### Computed values of Young's modulus, mean nearest-neighbour distance and transverse speed of sound for crystals that contain germanium

For 9 crystals that contain germanium, the Young's modulus, mean nearest-neighbour distance and transverse speed of sound given below were calculated with PBEsol, using the unnamed code.

| crystal | Young's modulus (GPa) | mean nearest-neighbour distance (Å) | transverse speed of sound (km/s) |
|---|---|---|---|
| Si4GeC5 (I-4m2) | 419.12 | 1.897 | 6.829 |
| Si3Ge (R3m) | 145.35 | 2.362 | 4.338 |
| SiGe (zinc blende) | 138.83 | 2.399 | 3.817 |
| Re2SiGe (P2_1) | 250.91 | 2.422 | 2.591 |
| SiGe7 (Pmn2_1) | 117.31 | 2.426 | 3.104 |
| Sc2Ga4FeGe2 (I4/mmm) | 122.23 | 2.537 | 2.737 |
| ZrTiGe (R3m) | 88.61 | 2.543 | 2.337 |
| VMoGe4 (Cmme) | 305.71 | 2.644 | 3.932 |
| Ca3GeS (Imma) | 45.76 | 2.743 | 2.533 |

- The mean nearest-neighbour distance ranges from 1.897 Å for Si4GeC5 to 2.743 Å for Ca3GeS.
- In general, the transverse speed of sound is lower where the mean nearest-neighbour distance is larger.
- VMoGe4 departs from this tendency: its mean nearest-neighbour distance is larger than that of Re2SiGe (2.644 Å against 2.422 Å), yet its transverse speed of sound is higher (3.932 km/s against 2.591 km/s).